Crystals of space group I4/mmm: density of states near the Fermi level and Fermi velocity

Given below are density of states near the Fermi level and Fermi velocity of 8 crystals of space group I4/mmm, as calculated with LDA using FLEUR MaX-R8.1. Relaxation of the structures was done earlier, with PBE, a different method. The mean atomic mass is not a calculated result. It follows from the formula.

| crystal | mean atomic mass (u) | DOS within 0.2 eV of the Fermi level (states/eV per atom) | mean Fermi velocity (×10⁵ m/s) |
|---|---|---|---|
| Cu2Ru | 76 | 0.82 | 4.26 |
| LiAl3 | 22 | 0.34 | 10.71 |
| Ag2Hg | 139 | 0.29 | 11.73 |
| PtGe2 | 113 | 0.56 | 6.16 |
| TaSi2 | 79 | 0.29 | 7.33 |
| TaNi3 | 89 | 0.38 | 4.30 |
| Ti | 48 | 2.04 | 3.07 |
| Al2Pb | 87 | 0.49 | 11.00 |

Where the density of states near the Fermi level is higher, the Fermi velocity is usually lower. The trend is not followed by Al2Pb and TaSi2. The density of states near the Fermi level of Al2Pb is higher (0.49 states/eV per atom, against 0.29 states/eV per atom for TaSi2), while the Fermi velocity of Al2Pb, at 11.00 ×10⁵ m/s, is higher than the 7.33 ×10⁵ m/s of TaSi2.